Band gaps of crystals that contain selenium

For 14 crystals that contain selenium the band gaps were computed with PBE+D3(BJ), using CP2K 2026.2, and the results are listed below. Before these calculations, the structures had been relaxed with a different method, r2SCAN. Unlike the other columns, the mean atomic mass does not depend on the calculations. It is given by the formula.

| crystal | structure | mean atomic mass (u) | band gap (eV) |
|---|---|---|---|
| Si3GeSeN4O | P1 | 30.79 | 3.6 |
| Rb2Li2SeS | P4mm | 49.31 | 2.6 |
| RbLiSe | P4/nmm | 57.13 | 2.3 |
| RbLiSe | half-Heusler | 57.13 | 2.0 |
| Ba3SrH6Se12N2 | P-6 | 61.72 | 0.2 |
| Ba2H3Se6N | P-62m | 63.79 | 0.2 |
| RbCuSe | half-Heusler | 76.00 | 0.0 |
| Mg2Hg2SeS3 | R3m | 78.12 | 0.6 |
| Cd3SeS2 | P3m1 | 80.05 | 0.7 |
| SiGeSn2Se8 | Pmmm | 80.83 | 0.0 |
| Cd3Se2S | R3 | 87.87 | 0.7 |
| RbAgSe | half-Heusler | 90.77 | 0.4 |
| Cd3Hg2Se2S3 | R3m | 99.25 | 0.0 |
| Cd2Hg2Te3Se | R3m | 135.97 | 0.0 |

On the whole, the mean atomic mass goes down as the band gap goes up: where the band gap is larger, the mean atomic mass is usually lower. RbAgSe goes against this. Its band gap is larger than that of RbCuSe (0.4 eV against 0.0 eV), yet its mean atomic mass is higher (90.77 u against 76.00 u). Among the crystals, 3 contain lithium. Their average band gap is 2.3 eV, against 0.6 eV for the rest of the table.